12 lanthanum-doped crystals were calculated with PET-MAD-S 1.6 in UPET 0.3.1. The table gives their substitution energy, distance to the site's neighbours and change in volume per atom.

| crystal | crystal structure | defect | substitution energy (eV) | mean distance to neighbours (Å) | change in volume (%) |
|---|---|---|---|---|---|
| SrTiO3 | cubic perovskite | La-doped, cell of 40 atoms | -1.14 | 2.7200 | 0.249 |
| SrPt2Si | P6_222 | La-doped, cell of 36 atoms | -0.72 | 3.5173 | -0.032 |
| Ba3P4 | Fdd2 | La-doped, cell of 28 atoms | -0.27 | 3.1605 | -1.968 |
| YSb | rock salt | La-doped, cell of 32 atoms | -0.12 | 3.1729 | 1.183 |
| Ba3SrS4 | Pm-3m | La-doped, cell of 32 atoms | 0.06 | 2.9884 | -0.383 |
| Y5Ir3 | P4/ncc | La-doped, cell of 32 atoms | 0.38 | 3.1614 | 0.578 |
| YAuO2 | P6_3/mmc | La-doped, cell of 32 atoms | 0.60 | 2.4017 | 2.081 |
| MgZnO2 | Cm | La-doped, cell of 24 atoms | 0.64 | 2.2680 | 5.909 |
| YB2 | P6/mmm | La-doped, cell of 24 atoms | 1.33 | 2.8045 | 1.848 |
| MoP | WC type | La-doped, cell of 36 atoms | 2.10 | 2.6580 | 3.725 |
| ZrSiC2 | P6_3mc | La-doped, cell of 32 atoms | 2.81 | 2.3416 | 2.327 |
| HfB2 | P6/mmm | La-doped, cell of 54 atoms | 4.19 | 2.6004 | 2.478 |

Crystals with a higher substitution energy mostly have a larger change in volume per atom as well. La-doped ZrSiC2 and La-doped MgZnO2 go against this: La-doped ZrSiC2 has the higher substitution energy (2.81 eV against 0.64 eV), yet its change in volume per atom is smaller, 2.327 % against 5.909 %.

The substitution energy is highest for La-doped HfB2 at 4.19 eV and lowest for La-doped SrTiO3 at -1.14 eV. Mean substitution energy: -0.60 eV for the 3 entries that contain strontium, 1.30 eV for the rest.